**Formation energy and density of states at the Fermi level of crystals that contain strontium**

This report covers 11 crystals that contain strontium. Their formation energy and density of states at the Fermi level were obtained from PBEsol calculations carried out with GPAW.

\begin{tabular}{lrrr}
\hline
crystal & structure & formation energy (eV/atom) & DOS at the Fermi level (states/eV per atom) \\
\hline
Sr2Mn2ZnPb3 & I4mm & 0.08 & 0.8 \\
SrHfBi2Sb4 & P4/mmm & -0.25 & 0.7 \\
Sr2Mn2ZnBi3 & I4mm & -0.10 & 0.7 \\
SrRuO3 & cubic perovskite & -1.85 & 0.6 \\
SrZrSi2 & Amm2 & -0.48 & 0.5 \\
SrGa2 & P6/mmm & -0.50 & 0.4 \\
BaSrV2O6 & P4/mmm & -2.78 & 0.3 \\
BaSrW2O6 & P4/mmm & -2.46 & 0.3 \\
BaSrTa2O6 & P4/mmm & -2.95 & 0.2 \\
SrNbO3 & cubic perovskite & -2.95 & 0.2 \\
SrCd2Sb2 & P-3m1 & -0.50 & 0.0 \\
\hline
\end{tabular}

The highest density of states at the Fermi level belongs to Sr2Mn2ZnPb3 (0.8 states/eV per atom), the lowest density of states at the Fermi level to SrCd2Sb2 (0.0 states/eV per atom). Crystals with a higher density of states at the Fermi level tend to have a higher formation energy as well, though this is not a strict rule. The tendency does not hold for BaSrV2O6 and SrCd2Sb2. The density of states at the Fermi level of BaSrV2O6 is higher, 0.3 states/eV per atom compared with 0.0 states/eV per atom, but its formation energy, -2.78 eV/atom, is lower than that of SrCd2Sb2, -0.50 eV/atom. For the 3 crystals that contain barium, the density of states at the Fermi level averages 0.3 states/eV per atom, compared with 0.5 states/eV per atom for all the others.